The values of electron affinity, ionisation energy, surface energy and band gap in the table come from PBE+D3 calculations in CP2K on 6 films that contain selenium.

<table>
<tr><th>crystal</th><th>crystal structure</th><th>film</th><th>electron affinity (eV)</th><th>ionisation energy (eV)</th><th>surface energy (J/m²)</th><th>band gap (eV)</th></tr>
<tr><td>LaCuSeO(100)</td><td>P4/nmm</td><td>4.1 Å</td><td>2.86</td><td>4.058</td><td>0.883</td><td>1.2</td></tr>
<tr><td>CaSe(001)</td><td>rock salt</td><td>11.8 Å</td><td>2.52</td><td>4.907</td><td>0.579</td><td>2.4</td></tr>
<tr><td>GaCuSe2(110)</td><td>I-42d</td><td>6.0 Å</td><td>4.48</td><td>5.226</td><td>0.579</td><td>0.7</td></tr>
<tr><td>Hg3SeS2(010)</td><td>Cm</td><td>19.0 Å</td><td>5.28</td><td>5.447</td><td>0.325</td><td>0.2</td></tr>
<tr><td>CdHgSeS(11-20)</td><td>R3m</td><td>4.3 Å</td><td>4.07</td><td>5.702</td><td>0.347</td><td>1.6</td></tr>
<tr><td>Zn3SeS2(11-20)</td><td>P3m1</td><td>5.8 Å</td><td>3.46</td><td>5.758</td><td>0.651</td><td>2.3</td></tr>
</table>

Where the band gap is larger, the electron affinity is usually smaller. One exception involves CdHgSeS(11-20) and LaCuSeO(100). The band gap of CdHgSeS(11-20) is larger (1.6 eV against 1.2 eV), but its electron affinity is larger (4.07 eV against 2.86 eV). At 2.4 eV, the band gap of CaSe(001) exceeds that of every other crystal here, and at 0.2 eV, the band gap of Hg3SeS2(010) falls below all the rest.